**Table of mean nearest-neighbour distance and layer spacing for sheets that contain hafnium**

Scope: 7 sheets that contain hafnium. Quantities: mean nearest-neighbour distance and layer spacing. Method: SevenNet-0+D3(BJ), run in SevenNet 0.13.0.

| crystal | form | mean nearest-neighbour distance (Å) | layer spacing (Å) |
|---|---|---|---|
| HfSeS | 4 layers | 2.58 | 5.925 |
| Hf3TiS8 | 2 layers | 2.49 | 5.689 |
| HfSnSe2S2 | 2 layers | 2.59 | 5.830 |
| ZrHf2S6 | 2 layers | 2.54 | 5.731 |
| HfIN | 2 layers | 2.44 | 10.400 |
| HfS2 | 2 layers | 2.54 | 5.747 |
| Hf4Se3S5 | 2 layers | 2.57 | 5.863 |

In this table, the layer spacing and the mean nearest-neighbour distance show no clear relation. The extremes of layer spacing are 10.400 Å for HfIN and 5.689 Å for Hf3TiS8.